The table lists the calculated mean nearest-neighbour distance, density and maximum zone-centre phonon frequency without LO shift of 7 crystals of space group P4_2/nmc, obtained with PET-OMat-S in UPET.

| crystal | mean nearest-neighbour distance (Å) | density (g/cm³) | max. phonon at Γ, no LO shift (cm⁻¹) |
|---|---|---|---|
| TiO2 | 1.896 | 4.35 | 627.73 |
| Zn3P2 | 2.367 | 4.55 | 337.92 |
| Zn3As2 | 2.479 | 5.43 | 237.38 |
| Zn3Sb2 | 2.681 | 5.65 | 186.60 |
| ZrO2 | 2.078 | 5.90 | 621.26 |
| SnO2 | 2.049 | 7.00 | 685.05 |
| HfO2 | 2.060 | 10.36 | 658.45 |

The maximum zone-centre phonon frequency without LO shift ranges from 186.60 cm⁻¹ for Zn3Sb2 to 685.05 cm⁻¹ for SnO2. The crystals with a higher maximum zone-centre phonon frequency without LO shift mostly have a smaller mean nearest-neighbour distance. Against this tendency, SnO2 has a higher maximum zone-centre phonon frequency without LO shift than TiO2 (685.05 cm⁻¹ and 627.73 cm⁻¹) and still a larger mean nearest-neighbour distance (2.049 Å and 1.896 Å). The maximum zone-centre phonon frequency without LO shift drops at each step along Zn3P2 337.92 cm⁻¹, Zn3As2 237.38 cm⁻¹, Zn3Sb2 186.60 cm⁻¹, in which one element moves down its group. The 4 crystals that contain oxygen have a mean maximum zone-centre phonon frequency without LO shift of 648.12 cm⁻¹, the others one of 253.97 cm⁻¹.